**Volume per atom and band gap in crystals of space group R-3**

The volume per atom and band gap shown here were calculated for 7 crystals of space group R-3 with the unnamed plane-wave code at the PBE level. Unlike the other values, the mean atomic mass comes directly from the formula.

| crystal | volume per atom (Å³) | mean atomic mass (u) | band gap (eV) |
|---|---|---|---|
| Zr2HfS6 | 26.41 | 61.5 | 1.16 |
| Si4Ge3 | 21.72 | 47.2 | 0.71 |
| NbMo2Te6 | 29.32 | 116.7 | 0.00 |
| Sn | 28.25 | 118.7 | 0.00 |
| Te | 36.99 | 127.6 | 0.61 |
| GaIn15O24 | 13.39 | 54.4 | 0.98 |
| CaSnF6 | 19.24 | 34.1 | 5.45 |

Crystals with higher mean atomic masses mostly have smaller band gaps. The trend does not always hold. Zr2HfS6 has a higher mean atomic mass than Si4Ge3 (61.5 u against 47.2 u), yet its band gap is larger: 1.16 eV compared with 0.71 eV. Measured band gaps are usually larger than those calculated with PBE.